# Density of states near the Fermi level and maximum shift of a host atom of aluminium vacancies in crystals that contain molybdenum, calculated values

For 13 aluminium vacancies in crystals that contain molybdenum, the density of states near the Fermi level and maximum shift of a host atom given below were calculated at the PBEsol level using VASP.

| crystal | crystal structure | defect | DOS within 0.4 eV of the Fermi level (states/eV per atom) | max. shift of a host atom (Å) |
|---|---|---|---|---|
| Al4Ir2Ru2Mo | P3m1 | Al vacancy (next to 1 Ir, 3 Mo and 6 Ru), cell of 35 atoms | 0.6 | 1.114 |
| Al2Mo3C | P4_132 | Al vacancy, cell of 23 atoms | 0.6 | 0.519 |
| AlMoB | Cmcm | Al vacancy, cell of 29 atoms | 0.2 | 0.234 |
| TaAl7CuMo2 | Cm | Al vacancy (next to 7 Al, 3 Mo and 2 Ta), cell of 32 atoms | 0.4 | 0.179 |
| Al5CuMo2 | P4/mmm | Al vacancy (next to 6 Al, 2 Cu and 4 Mo), cell of 31 atoms | 0.4 | 0.166 |
| TiAl4Mo | Amm2 | Al vacancy (site 2 of 4), −1% biaxial strain in the (010) plane, cell of 35 atoms | 0.6 | 0.159 |
| TaNb2Al12Mo | Pmmm | Al vacancy (site 6 of 6), cell of 31 atoms | 0.3 | 0.147 |
| Al10WMo | P312 | Al vacancy (site 4 of 5), cell of 35 atoms | 0.3 | 0.137 |
| Ti2AlMo | Heusler | Al vacancy, cell of 31 atoms | 0.8 | 0.129 |
| NbAl10Mo | P312 | Al vacancy (site 5 of 5), cell of 35 atoms | 0.5 | 0.119 |
| Al5Mo | P6_322 | Al vacancy (site 2 of 3), cell of 47 atoms | 0.3 | 0.104 |
| Ti3Al8Mo | Imm2 | Al vacancy (site 6 of 8), cell of 23 atoms | 0.6 | 0.077 |
| AlFe2Mo | I4/mmm | Al vacancy, cell of 31 atoms | 0.7 | 0.046 |

Of all entries, the maximum shift of a host atom is largest for the Al vacancy in Al4Ir2Ru2Mo, at 1.114 Å, and smallest for the Al vacancy in AlFe2Mo, at 0.046 Å. Comparing density of states near the Fermi level with maximum shift of a host atom across the table reveals no clear trend.